The following table summarises density of states near the Fermi level and volume per atom for 12 crystals of three elements. The values were computed in VASP at the PBEsol level.

<table>
<tr><th>crystal</th><th>structure</th><th>DOS within 0.2 eV of the Fermi level (states/eV per atom)</th><th>volume per atom (Å³)</th></tr>
<tr><td>ScHfCu2</td><td>P4/mmm</td><td>1.121</td><td>16.48</td></tr>
<tr><td>Sc2GeTe4</td><td>R-3m</td><td>0.952</td><td>28.86</td></tr>
<tr><td>Zr2InCo2</td><td>P4/mbm</td><td>0.904</td><td>16.41</td></tr>
<tr><td>Hf2GaRh</td><td>Pmmm</td><td>0.837</td><td>17.16</td></tr>
<tr><td>NiPdP</td><td>P-62m</td><td>0.628</td><td>12.25</td></tr>
<tr><td>LiRh2As</td><td>Heusler</td><td>0.547</td><td>12.52</td></tr>
<tr><td>LaNbO3</td><td>cubic perovskite</td><td>0.463</td><td>12.99</td></tr>
<tr><td>WSiSe5</td><td>I4mm</td><td>0.399</td><td>41.38</td></tr>
<tr><td>LaRhGe3</td><td>I4mm</td><td>0.328</td><td>19.39</td></tr>
<tr><td>Ni3PtSi4</td><td>P4/mmm</td><td>0.315</td><td>11.81</td></tr>
<tr><td>Pt2SiSn</td><td>Pmn2_1</td><td>0.283</td><td>17.01</td></tr>
<tr><td>BaMgGe</td><td>P4/nmm</td><td>0.111</td><td>27.72</td></tr>
</table>

The highest density of states near the Fermi level in the table is found for ScHfCu2 (1.121 states/eV per atom), the lowest for BaMgGe (0.111 states/eV per atom). No consistent tendency linking the volume per atom to the density of states near the Fermi level is observed in the table. A mean density of states near the Fermi level of 0.332 states/eV per atom is obtained for the 3 crystals that contain silicon, compared with 0.655 states/eV per atom for the rest.